Computed values for crystals of three elements: band gap, density and formation energy

The table summarizes MS0 results from VASP for the band gap, density and formation energy of 14 crystals of three elements.

| crystal | structure | band gap (eV) | density (g/cm³) | formation energy (eV/atom) |
|---|---|---|---|---|
| ZrHf3O8 | I-42m | 5.0 | 9.4 | −3.701 |
| ZrHfO4 | I4_1/a | 4.9 | 8.2 | −3.695 |
| ScAuO2 | P6_3/mmc | 2.1 | 8.1 | −2.388 |
| Mg3Cd2O5 | R-3m | 2.2 | 5.8 | −2.125 |
| Sc3ZnO | Pm-3m | 0.0 | 4.3 | −1.461 |
| Sc3CuO | Pm-3m | 0.0 | 4.3 | −1.339 |
| Ba3MgO | Pm-3m | 0.0 | 4.3 | −1.089 |
| CaCuP | P6_3/mmc | 0.0 | 4.0 | −0.861 |
| Zn2HgS3 | R3m | 1.1 | 5.4 | −0.562 |
| V6CoRh | Pm-3 | 0.0 | 7.6 | −0.301 |
| MgCdGe | half-Heusler | 0.0 | 5.3 | −0.104 |
| WMoSe6 | P4/n | 0.8 | 5.1 | −0.077 |
| Au3PS4 | I-42m | 0.0 | 7.5 | 0.142 |
| Si5Sn2Pb | Cmm2 | 0.0 | 4.8 | 0.269 |

The density and the band gap tend to rise together, with a higher density generally accompanied by a larger band gap. Not every crystal follows this pattern. Compare V6CoRh and WMoSe6, whose density values are 7.6 g/cm³ and 5.1 g/cm³, respectively. Although the density of V6CoRh is higher, its band gap (0.0 eV) is smaller than that of WMoSe6 (0.8 eV). A close match in density does not guarantee a similar band gap. For ZrHfO4 and ScAuO2, the density is 8.2 g/cm³ and 8.1 g/cm³, while the band gap is 4.9 eV and 2.1 eV.